This table holds calculated Poisson's ratio, longitudinal speed of sound and Debye temperature for 12 crystals that contain germanium. The method is PET-OMat-S, the program UPET.

| crystal | Poisson's ratio | longitudinal speed of sound (km/s) | elastic Debye temperature (K) |
|---|---|---|---|
| Zr2Si3GeN8 (R-3m) | 0.37 | 7.93 | 556 |
| W2MoSi4Ge2 (C2) | 0.25 | 6.05 | 477 |
| Co3SiGe (P3m1) | 0.35 | 5.86 | 409 |
| TiVNiGe (Pmn2_1) | 0.36 | 5.51 | 363 |
| Co3Mo3Si2GeSn (Pm) | 0.38 | 5.42 | 325 |
| Ni2Ir2Si3Ge (Pm) | 0.32 | 5.21 | 371 |
| Si3Ge4Sn3 (R3m) | 0.23 | 4.67 | 306 |
| TaSi3Ge4 (P-43m) | 0.33 | 4.58 | 272 |
| Zr3HfPt4Ge4 (P-43m) | 0.32 | 4.52 | 284 |
| Zr6GeBi2 (P-62m) | 0.30 | 4.38 | 273 |
| Si2Ge3Pb (P3m1) | 0.27 | 4.16 | 265 |
| PtGeTeS (R3m) | 0.34 | 3.47 | 208 |

In most cases, the crystals with the higher Debye temperature also have the higher longitudinal speed of sound. Against this tendency, Ni2Ir2Si3Ge has a higher Debye temperature than TiVNiGe (371 K against 363 K) and yet a lower longitudinal speed of sound (5.21 km/s against 5.51 km/s). The mean longitudinal speed of sound is 5.49 km/s among the 8 crystals that contain silicon and 4.47 km/s among the rest. Of all entries, Zr2Si3GeN8 has the highest longitudinal speed of sound (7.93 km/s) and PtGeTeS the lowest (3.47 km/s).